For 17 films that contain calcium, the ionisation energy and band gap were calculated with PBE using GPAW. The results are tabulated below.

| crystal | crystal structure | film | ionisation energy (eV) | band gap (eV) |
|---|---|---|---|---|
| CaC2(001) | Cmcm | 9.5 Å | 2.173 | 0.183 |
| Ca2NF(11-20) | R-3m | 7.1 Å | 2.895 | 0.920 |
| CaO(110) | rock salt | 5.1 Å | 3.261 | 1.399 |
| CaGa2As2(11-20) | R-3m | 8.1 Å | 3.733 | 0.261 |
| Ca2TeSe(11-20) | R-3m | 6.5 Å | 4.041 | 1.076 |
| SrCaTeS(11-20) | R3m | 11.0 Å | 4.221 | 1.670 |
| CaCd2As2(11-20) | P-3m1 | 8.9 Å | 4.264 | 0.391 |
| CaCN2(11-20) | R-3m | 9.3 Å | 4.342 | 2.766 |
| SrCaH4(100) | Pmn2_1 | 9.3 Å | 4.344 | 3.193 |
| Ca4LiGaAs4(010) | Cm | 4.2 Å | 4.480 | 1.050 |
| CaCd2P2(11-20) | P-3m1 | 4.3 Å | 4.687 | 1.139 |
| CaIF(11-20) | P6_3/mmc | 8.3 Å | 5.800 | 3.606 |
| Ca2HF3(111) | – | 13 Å, H at the surface | 5.980 | 4.574 |
| Sr2Ca3Br10(001) | – | 11 Å, Sr at the surface | 6.006 | 4.081 |
| Cs2CaZnBr6(110) | Fm-3m | 11.8 Å | 6.230 | 2.597 |
| CaV2O6(110) | C2/m | 6.9 Å | 7.410 | 2.848 |
| CaMgF4(010) | Cmmm | 7.1 Å | 8.519 | 6.018 |

A higher ionisation energy tended to go with a larger band gap in this table. Against this tendency, the band gap of CaCd2As2(11-20) (0.391 eV) was smaller than that of CaO(110) (1.399 eV), even though CaCd2As2(11-20) had the higher ionisation energy (4.264 eV against 3.261 eV). Of the crystals in the table, CaMgF4(010) had the highest ionisation energy (8.519 eV) and CaC2(001) the lowest ionisation energy (2.173 eV). The band gap of CaCd2As2(11-20) (0.391 eV) differed clearly from that of CaCN2(11-20) (2.766 eV), even though their ionisation energy was nearly equal (4.264 eV and 4.342 eV).